### Table of volume per atom, elastic constant C11, elastic constant C33 and minimum optical phonon frequency for crystals that contain hafnium

The volume per atom, elastic constant C11, elastic constant C33 and minimum optical phonon frequency in this table come from MACE-MPA-0 calculations in MACE and cover 14 crystals that contain hafnium.

```
crystal             volume per atom (Å³)  C11 (GPa)  C33 (GPa)  min. optical phonon at Γ (cm⁻¹)
Ba2ZrHfP4 (P4mm)                    29.1         15       64.6                             44.4
Zr2HfTiSe8 (P-42m)                  23.7        129      124.2                             50.2
BaHfN2 (R3m)                        20.2        138      128.1                             61.5
Hf2VRh (P4/mmm)                     17.7        241      258.5                             75.7
RbHf2InO6 (P4/mmm)                  15.4        249      302.8                            -51.4
Hf5P4C (R-3m)                       16.5        260      190.4                             48.6
CsLaHf2O6 (P4/mmm)                  14.5        287      333.7                            -78.3
Hf5MoC4 (P-3m1)                     14.7        335      296.7                            -33.3
Hf5NbC4 (P-3m1)                     15.0        342      287.4                            -31.1
Zr2HfNbO8 (I-4)                     11.5        387      322.5                             89.7
HfTa2N3 (P-3m1)                     11.2        398      354.6                             53.1
ZrHf2NbO8 (P-42m)                   11.3        409      321.1                             98.2
ZrHf2Nb2N5 (R-3m)                   11.5        421      384.7                             72.0
HfTiN2 (P4/mmm)                     10.8        453      518.1                            140.2
```

The highest elastic constant C11 in the table belongs to HfTiN2 (453 GPa), the lowest to Ba2ZrHfP4 (15 GPa). As a rule, the higher the elastic constant C11, the smaller the volume per atom, although the trend is not strict. One case against the trend: for Hf5NbC4 the elastic constant C11 is 342 GPa and the volume per atom is 15.0 Å³, for CsLaHf2O6 the elastic constant C11 is 287 GPa and the volume per atom is 14.5 Å³. The higher elastic constant C11 here comes with the larger volume per atom. In the phonon table, a negative frequency stands for an imaginary one. Where one appears, the structure is not stable in this form.